Below are mean nearest-neighbour distance, density, effective hole mass and effective electron mass for 8 crystals of space group I-4m2 that contain phosphorus. All values come from LAK calculations run in VASP.

```json
[
  {"crystal": "Al2In3P5", "mean nearest-neighbour distance (Å)": 2.4872, "density (g/cm³)": 3.803, "hole mass (mₑ)": 0.3, "electron mass (mₑ)": 0.22},
  {"crystal": "Ga2BP3", "mean nearest-neighbour distance (Å)": 2.2230, "density (g/cm³)": 3.800, "hole mass (mₑ)": 0.3, "electron mass (mₑ)": 0.38},
  {"crystal": "Ga2In3P5", "mean nearest-neighbour distance (Å)": 2.4961, "density (g/cm³)": 4.356, "hole mass (mₑ)": 0.2, "electron mass (mₑ)": 0.12},
  {"crystal": "In5AsP4", "mean nearest-neighbour distance (Å)": 2.6014, "density (g/cm³)": 4.699, "hole mass (mₑ)": 0.2, "electron mass (mₑ)": 0.08},
  {"crystal": "Ga3As2P", "mean nearest-neighbour distance (Å)": 2.4502, "density (g/cm³)": 4.713, "hole mass (mₑ)": 0.2, "electron mass (mₑ)": 0.08},
  {"crystal": "Ga5As4P", "mean nearest-neighbour distance (Å)": 2.4679, "density (g/cm³)": 4.839, "hole mass (mₑ)": 0.2, "electron mass (mₑ)": 0.07},
  {"crystal": "In3As2P", "mean nearest-neighbour distance (Å)": 2.6462, "density (g/cm³)": 5.039, "hole mass (mₑ)": 0.1, "electron mass (mₑ)": 0.04},
  {"crystal": "In5As4P", "mean nearest-neighbour distance (Å)": 2.6623, "density (g/cm³)": 5.134, "hole mass (mₑ)": 0.1, "electron mass (mₑ)": 0.03}
]
```

Crystals with larger effective electron masses mostly have lower densities.